Table of volume per atom and density of states near the Fermi level for crystals that contain nickel

For 15 crystals that contain nickel, I calculated the volume per atom and density of states near the Fermi level with PBEsol in VASP. The results are in the table below.

<table>
<tr><th>crystal</th><th>structure</th><th>volume per atom (Å³)</th><th>DOS within 0.2 eV of the Fermi level (states/eV per atom)</th></tr>
<tr><td>Fe2Ni3PdPt2</td><td>Pmm2</td><td>12.508</td><td>0.867</td></tr>
<tr><td>MnInNi2</td><td>Heusler</td><td>13.230</td><td>0.662</td></tr>
<tr><td>AlNi2AgTe4</td><td>I-42m</td><td>25.764</td><td>0.641</td></tr>
<tr><td>MgNi4Ge</td><td>P-6m2</td><td>11.732</td><td>0.627</td></tr>
<tr><td>ZrInCdNi2</td><td>Cmmm</td><td>16.638</td><td>0.600</td></tr>
<tr><td>InNi4Si</td><td>P-6m2</td><td>12.068</td><td>0.575</td></tr>
<tr><td>NiAuO2</td><td>P6_3/mmc</td><td>11.150</td><td>0.540</td></tr>
<tr><td>NiSi</td><td>zinc blende</td><td>16.439</td><td>0.473</td></tr>
<tr><td>Al3CoNiCu</td><td>P3m1</td><td>11.938</td><td>0.405</td></tr>
<tr><td>La3Ni2B2N3</td><td>I4/mmm</td><td>13.689</td><td>0.377</td></tr>
<tr><td>Ni4PtSi5</td><td>P4/mmm</td><td>11.648</td><td>0.324</td></tr>
<tr><td>NiRuGe2</td><td>Pmc2_1</td><td>13.813</td><td>0.298</td></tr>
<tr><td>CoNiPd2Si2Ge2</td><td>Pm</td><td>13.765</td><td>0.292</td></tr>
<tr><td>NiMoP2</td><td>P-3m1</td><td>13.121</td><td>0.268</td></tr>
<tr><td>Ni2IrSi6</td><td>Immm</td><td>13.713</td><td>0.157</td></tr>
</table>

The highest density of states near the Fermi level belongs to Fe2Ni3PdPt2 (0.867 states/eV per atom), and the lowest density of states near the Fermi level to Ni2IrSi6 (0.157 states/eV per atom). I see no clear relation between the volume per atom and the density of states near the Fermi level in this table.

Taking separately the 3 crystals that contain indium, I find a mean density of states near the Fermi level of 0.612 states/eV per atom, compared with 0.439 states/eV per atom for the other crystals. MgNi4Ge and Ni4PtSi5 have nearly the same volume per atom (11.732 Å³ and 11.648 Å³) but clearly different values of density of states near the Fermi level (0.627 states/eV per atom and 0.324 states/eV per atom).